This table contains 14 crystals of space group P6/mmm that contain molybdenum. Their volume per atom and density were computed in VASP with PBE. Unlike the other columns, the mean atomic mass follows directly from the formula.

```
crystal   volume per atom (Å³)  mean atomic mass (u)  density (g/cm³)
MoH4                       7.3                 20.00             4.57
Li4Al2Mo                  15.2                 25.38             2.77
MoSi5                     23.4                 39.40             2.80
RuMoB4                     8.7                 40.04             7.62
Mo2Si5                    14.0                 47.48             5.64
Sc2Mo                     19.6                 61.95             5.26
Cu4Mo                     14.4                 70.03             8.05
Zr3MoGe                   27.7                 88.45             5.31
Mo2Sn                     18.0                103.54             9.53
NbMo3Te2                  19.6                105.99             8.98
OsMo2                     15.4                127.38            13.73
TaAu2Mo2                  25.3                153.36            10.06
MoBi2                     25.4                171.30            11.18
Ir4Mo                     18.0                172.97            15.93
```

Where the mean atomic mass is higher, the density is mostly higher too. An exception is found in Sc2Mo and RuMoB4: the mean atomic mass of Sc2Mo is higher (61.95 u against 40.04 u), yet its density is lower (5.26 g/cm³ against 7.62 g/cm³). The atoms of Sc2Mo take up more room than those of RuMoB4, with a volume per atom of 19.6 Å³ against 8.7 Å³. This is why Sc2Mo is the less dense of the two even though its atoms are heavier, density being the mean atomic mass divided by the volume per atom. Of all entries, Ir4Mo has the highest density, at 15.93 g/cm³, while Li4Al2Mo has the lowest, at 2.77 g/cm³.